# Calculated degree of spin polarisation near the Fermi level and net spin moment per atom of crystals that contain iron

The table gives degree of spin polarisation near the Fermi level and net spin moment per atom for 8 crystals that contain iron, calculated with r2SCAN in the unnamed plane-wave code. The column of mean atomic mass needs no calculation, only the formula.

\begin{tabular}{lrrr}
\hline
crystal & mean atomic mass (u) & degree of spin polarisation (\%) & net moment per atom (μB) \\
\hline
FeSb (P6/mmm) & 88.80 & 39.00 & 1.350 \\
Fe3Mo3Sn2 (P-6m2) & 86.60 & 16.19 & 0.987 \\
FeRu (CsCl type) & 78.46 & 69.63 & 1.976 \\
Sc2Fe3Ru3C2 (P-4m2) & 58.47 & 29.77 & 0.616 \\
Fe4Co3Ni (I4/mmm) & 57.36 & 66.84 & 2.314 \\
Fe4Ni3 (C2/m) & 57.07 & 56.29 & 1.943 \\
Fe7Cu (Fm-3m) & 56.81 & 68.56 & 2.425 \\
Fe4C3O (R-3m) & 34.43 & 59.07 & 0.909 \\
\hline
\end{tabular}

At the top of the range in net spin moment per atom stands Fe7Cu, with 2.425 μB. At the bottom stands Sc2Fe3Ru3C2, with 0.616 μB. On the whole, the degree of spin polarisation near the Fermi level is higher where the net spin moment per atom is larger. FeSb goes against this. Its net spin moment per atom is larger than that of Fe4C3O (1.350 μB against 0.909 μB), yet its degree of spin polarisation near the Fermi level is lower (39.00 % against 59.07 %).